Calculated change in volume per atom and distance to the site's neighbours for selenium-doped crystals

Change in volume per atom and distance to the site's neighbours of 17 selenium-doped crystals, from MACE-MPA-0 calculations in MACE.

```
crystal     crystal structure                      defect  change in volume (%)  mean distance to neighbours (Å)
In6As5P                  P3m1  Se-doped, cell of 48 atoms                  0.18                             2.78
PdTe                NiAs type  Se-doped, cell of 32 atoms                 -0.95                             2.77
RbYSO                    Pmm2  Se-doped, cell of 32 atoms                  0.93                             2.74
PbO2                     Pa-3  Se-doped, cell of 24 atoms                  5.85                             2.72
Ga4P3N                  P-43m  Se-doped, cell of 32 atoms                  4.01                             2.60
Sn3N4                  P6_3/m  Se-doped, cell of 28 atoms                  4.69                             2.59
ZnTe                   P6_422  Se-doped, cell of 24 atoms                 -1.68                             2.58
AlGaPN                   Pmm2  Se-doped, cell of 32 atoms                  0.87                             2.45
AlGa3In2N6               P3m1  Se-doped, cell of 48 atoms                  3.32                             2.43
Sr2TaAlO6               Fm-3m  Se-doped, cell of 40 atoms                  6.71                             2.41
Ge3N4                  P6_3/m  Se-doped, cell of 28 atoms                  3.70                             2.38
CaGe2O5                  Pbam  Se-doped, cell of 32 atoms                  6.43                             2.34
Si3Bi2O9               P6_3/m  Se-doped, cell of 28 atoms                  7.20                             2.27
GaB4P5                     Cm  Se-doped, cell of 30 atoms                  1.89                             2.14
BP                   wurtzite  Se-doped, cell of 36 atoms                  1.02                             2.08
SiC                    P6_3mc  Se-doped, cell of 48 atoms                  0.75                             1.96
NaNO2                    Imm2  Se-doped, cell of 32 atoms                  3.10                             1.71
```

Distance to the site's neighbours and change in volume per atom show no clear relation in this table. The distance to the site's neighbours of Se-doped RbYSO (2.74 Å) is close to that of Se-doped PbO2 (2.72 Å), while their change in volume per atom differs clearly, 0.93 % against 5.85 %.